## Notes on transverse speed of sound and volume per atom of crystals of space group P4/mmm

For 10 crystals of space group P4/mmm I calculated the transverse speed of sound and volume per atom with PET-OMat-S, using UPET. The results are in the table.

\begin{tabular}{lrr}
\hline
crystal & transverse speed of sound (km/s) & volume per atom (Å³) \\
\hline
ZrTi3Nb2N6 & 4.41 & 10.6 \\
VCrN2 & 4.33 & 8.8 \\
MgCdO2 & 3.30 & 12.0 \\
FeNiIr2 & 2.79 & 13.0 \\
ZnPd & 2.28 & 14.5 \\
NbRu & 2.21 & 16.1 \\
Zn2TeSe & 2.16 & 21.9 \\
ScAgSe2 & 1.88 & 21.5 \\
In4AgAu & 1.44 & 25.2 \\
CsSnI2Br & 1.36 & 46.9 \\
\hline
\end{tabular}

Sorting by transverse speed of sound roughly reverses the order by volume per atom, since higher transverse speeds of sound tend to come with smaller volumes per atom. An exception is ZrTi3Nb2N6: its transverse speed of sound is higher than that of VCrN2 (4.41 km/s against 4.33 km/s), yet its volume per atom is larger (10.6 Å³ against 8.8 Å³). Of all entries, ZrTi3Nb2N6 comes out with the highest transverse speed of sound (4.41 km/s). The lowest transverse speed of sound is that of CsSnI2Br, at 1.36 km/s.